We run PET-OMat-S+D3(BJ) calculations in UPET 0.3.1 on 11 point defects in crystals that contain zinc and collect their outward shift of the neighbours and maximum shift of a host atom in the table below.

| crystal | crystal structure | defect | mean outward shift of neighbours (Å) | max. shift of a host atom (Å) |
|---|---|---|---|---|
| ZnHg2SeS2 | P3m1 | Se vacancy, cell of 23 atoms | -0.39 | 0.650 |
| ZnIn2S4 | P6_3mc | In vacancy (4-fold site), cell of 41 atoms | -0.38 | 0.459 |
| Zn2Cd2SeS3 | P3m1 | Se vacancy, cell of 31 atoms | -0.26 | 0.692 |
| Zn6Te5S | P-4m2 | Zn vacancy (site 2 of 3), cell of 23 atoms | -0.22 | 0.230 |
| MgZn2CdS4 | P3m1 | S vacancy (next to 1 Cd and 3 Zn), cell of 31 atoms | -0.17 | 0.942 |
| K4ZnAs2 | R-3m | As-on-Zn antisite, cell of 28 atoms | -0.16 | 0.401 |
| MgZnSe2 | P6_3mc | Mg vacancy, cell of 31 atoms | -0.12 | 0.209 |
| ZnS | zinc blende | Zn vacancy, cell of 31 atoms | -0.10 | 0.102 |
| MgZnO2 | P3m1 | O vacancy (next to 3 Mg and 1 Zn), cell of 31 atoms | -0.09 | 0.325 |
| Zn5SeS4 | I-4 | Se-on-S antisite, cell of 30 atoms | 0.09 | 0.091 |
| MgZnCd2Te4 | I-4 | Cd-on-Zn antisite, cell of 32 atoms | 0.15 | 0.153 |

The table shows a clear tendency. Crystals whose maximum shift of a host atom is larger mostly have an outward shift of the neighbours that is smaller. The S vacancy in MgZn2CdS4 breaks this: its maximum shift of a host atom is 0.942 Å against 0.459 Å for the In vacancy in ZnIn2S4, so it has the larger maximum shift of a host atom, yet its outward shift of the neighbours of -0.17 Å is larger than the -0.38 Å of the In vacancy in ZnIn2S4. Averaging the outward shift of the neighbours over the 7 crystals that contain sulfur gives -0.20 Å. Over the remaining crystals it gives -0.06 Å. The Cd-on-Zn antisite in MgZnCd2Te4 has the largest outward shift of the neighbours in the table, 0.15 Å, and the Se vacancy in ZnHg2SeS2 has the smallest, -0.39 Å.